**Table: surface energy and mean nearest-neighbour distance for films with (100) faces**

Here are the calculated surface energy and mean nearest-neighbour distance for 13 films with (100) faces, obtained with PET-OMAD-S in UPET 0.3.1.

```
crystal,crystal structure,film,surface energy (J/m²),mean nearest-neighbour distance (Å)
NbMo(100),Cmmm,9.7 Å,3.1,2.682
Nb2CN(100),Imm2,7.4 Å,2.8,2.121
TiSi(100),Pnma,6.4 Å,2.5,2.442
WMoSi4(100),C2/m,11.7 Å,2.4,2.552
CoNiSi2(100),Pmn2_1,6.3 Å,2.3,2.219
TiTaSi4(100),Amm2,3.5 Å,2.2,2.481
WMoN2(100),Imm2,7.2 Å,2.0,2.100
BaAl4(100),I4/mmm,9.0 Å,0.8,2.828
CaN2(100),I4/mmm,7.2 Å,0.6,1.603
YAgTe2(100),P-42_1m,10.4 Å,0.5,2.811
Zn4CdS5(100),I-4m2,3.9 Å,0.4,2.262
Na3PSe4(100),P-42_1c,7.4 Å,0.3,2.484
Rb2S3(100),Cmc2_1,14.7 Å,0.2,2.554
```

For this set, the mean nearest-neighbour distance and the surface energy appear unrelated. NbMo(100) has the highest surface energy in the table (3.1 J/m²). The lowest surface energy belongs to Rb2S3(100) (0.2 J/m²).